Calculated minimum optical phonon frequency, Fermi velocity and mean nearest-neighbour distance of crystals that contain tantalum

Using CP2K at the optB88-vdW level, the minimum optical phonon frequency, Fermi velocity and mean nearest-neighbour distance were worked out for 8 crystals that contain tantalum, as the table shows. The average atomic mass came from the formula alone, not from the calculations.

| crystal | min. optical phonon at Γ (cm⁻¹) | mean Fermi velocity (×10⁵ m/s) | mean atomic mass (u) | mean nearest-neighbour distance (Å) |
|---|---|---|---|---|
| TaWAs2 (Pmm2) | 71.7 | 4.07 | 129 | 2.60 |
| TaAu2 (I4/mmm) | 109.3 | 3.73 | 192 | 2.85 |
| Ta2CN (P-6m2) | 123.5 | 3.91 | 97 | 2.24 |
| TaN (NiAs type) | 142.5 | 4.73 | 97 | 2.23 |
| TaSe2 (CdI2 type) | 143.3 | 4.76 | 113 | 2.62 |
| ZrTaN2 (P-3m1) | 144.6 | 4.87 | 75 | 2.25 |
| TaVMo (P3m1) | 155.7 | 4.04 | 109 | 2.69 |
| TiTaN2 (P-3m1) | 187.1 | 3.39 | 64 | 2.18 |

No crystal in the table exceeded the minimum optical phonon frequency of TiTaN2, which came to 187.1 cm⁻¹, and none fell below the 71.7 cm⁻¹ of TaWAs2. Crystals with a higher minimum optical phonon frequency mostly had a lower mean atomic mass. Not every pair followed this tendency. TaSe2 had the higher minimum optical phonon frequency (143.3 cm⁻¹ against 123.5 cm⁻¹ for Ta2CN), yet its mean atomic mass was higher: 113 u against 97 u. The 4 crystals that contain nitrogen had a mean minimum optical phonon frequency of 149.4 cm⁻¹, the rest one of 120.0 cm⁻¹.